Computed distance to the site's neighbours and change in volume per atom for point defects in crystals that contain copper

In the following table, 9 point defects in crystals that contain copper are compared by their distance to the site's neighbours and change in volume per atom, as calculated with r2SCAN in the unnamed plane-wave code.

```
crystal	crystal structure	defect	mean distance to neighbours (Å)	change in volume (%)
CuInS2	I-42d	12.5% Mo	2.312	2.1
AlGaCu2S4	I-42m	Cl-doped, cell of 32 atoms	2.581	2.1
CaCu2O3	Pmmn	Au-doped, cell of 48 atoms	2.064	1.4
BaCu2O2	I4_1/amd	Zn-doped, cell of 30 atoms	1.904	1.2
BaYCuS3	Cmcm	Ag-doped, cell of 36 atoms	2.526	1.0
SrYCuSe3	Cmcm	16.7% Pd	2.593	0.2
CdCu2GeTe4	I-42m	3.12% Bi	2.695	0.2
Hf2Cu	I4/mmm	5.56% Zr, −0.8% biaxial strain in the (001) plane	3.015	0.1
Ti2Cu	I4/mmm	11.1% Ni	2.752	-0.6
```

Separating the 3 crystals that contain sulfur from the rest gives mean change in volume per atom values of 1.7 % and 0.4 % respectively. As a rule, though with some exceptions, the distance to the site's neighbours is smaller for crystals whose change in volume per atom is larger. Compared with Zn-doped BaCu2O2, Cl-doped AlGaCu2S4 has a larger change in volume per atom (2.1 % versus 1.2 %) but a larger distance to the site's neighbours (2.581 Å versus 1.904 Å), contrary to the general pattern.